The table lists the Debye temperature, Poisson's ratio, bulk modulus and longitudinal speed of sound of 9 crystals that contain magnesium, calculated with SevenNet-l3i5 in SevenNet 0.13.0.

| crystal | structure | elastic Debye temperature (K) | Poisson's ratio | bulk modulus (GPa) | longitudinal speed of sound (km/s) |
|---|---|---|---|---|---|
| MgZnGe2O6 | R3 | 555.6 | 0.309 | 160.81 | 6.886 |
| Mg4ZrGeO8 | C2/m | 588.3 | 0.293 | 133.10 | 7.385 |
| Mg4ZrHfO8 | C2/m | 512.6 | 0.293 | 126.62 | 6.553 |
| MgZnF4 | I4_1md | 475.1 | 0.310 | 94.29 | 6.184 |
| MgPtSb | half-Heusler | 216.2 | 0.355 | 88.43 | 3.783 |
| Ba3MgZn2B3O9F3 | R3 | 354.6 | 0.332 | 77.93 | 5.123 |
| LiMgF3 | cubic perovskite | 573.7 | 0.254 | 65.55 | 6.905 |
| Mg2Zn2AgAu | P-6m2 | 152.0 | 0.424 | 65.04 | 3.248 |
| Mg3CdCu2Te6 | Pm | 163.5 | 0.340 | 31.40 | 3.154 |

At the upper end of the range of bulk modulus lies MgZnGe2O6 with 160.81 GPa. At the lower end lies Mg3CdCu2Te6 with 31.40 GPa. A tendency is seen for the longitudinal speed of sound to be higher where the bulk modulus is higher. An exception to this tendency is MgZnF4: its bulk modulus is higher than that of LiMgF3 (94.29 GPa against 65.55 GPa), yet its longitudinal speed of sound is lower (6.184 km/s against 6.905 km/s).